Table of elastic constant C13 and Young's modulus for crystals that contain oxygen

The following table holds the elastic constant C13 and Young's modulus of 17 crystals that contain oxygen. The values come from calculations in UPET 0.3.1 with PET-OMat-S.

| crystal | structure | C13 (GPa) | Young's modulus (GPa) |
|---|---|---|---|
| LaZrTaO6 | P312 | 87.31 | 142 |
| SrCoCO2 | P4/mmm | 37.01 | 102 |
| La2ScFeO6 | R-3 | 66.22 | 146 |
| FeCuSn2O6 | R3 | 90.90 | 155 |
| La2MoO6 | P-31m | 99.65 | 113 |
| FeCoO3 | R-3 | 126.55 | 254 |
| Mn2NiO3 | P-3m1 | 98.44 | 194 |
| SrCaCo2O4 | P4/mmm | 25.80 | 137 |
| La2CoSiO6 | P4/mmm | 102.66 | 212 |
| GaBO3 | R-3c | 81.60 | 245 |
| SiO2 | P3_221 | 15.87 | 96 |
| KGdMo2O6 | P4/mmm | 90.83 | 139 |
| Ba2MgHgO4 | P4/mmm | 26.98 | 54 |
| LiNbO3 | R-3 | 22.38 | 83 |
| ZnCdO2 | P4/mmm | 111.67 | 128 |
| BaHfAl2O6 | P4/mmm | 108.51 | 285 |
| TiCr3O6 | R3 | 109.54 | 227 |

Of all entries, FeCoO3 has the highest elastic constant C13 (126.55 GPa) and SiO2 the lowest elastic constant C13 (15.87 GPa). In most cases, a higher elastic constant C13 goes with a higher Young's modulus. ZnCdO2 and GaBO3 depart from this tendency. The elastic constant C13 of ZnCdO2 is higher (111.67 GPa against 81.60 GPa), but its Young's modulus is lower (128 GPa against 245 GPa). For ZnCdO2 and TiCr3O6, the elastic constant C13 nearly coincides (111.67 GPa, 109.54 GPa), while the Young's modulus separates them (128 GPa, 227 GPa).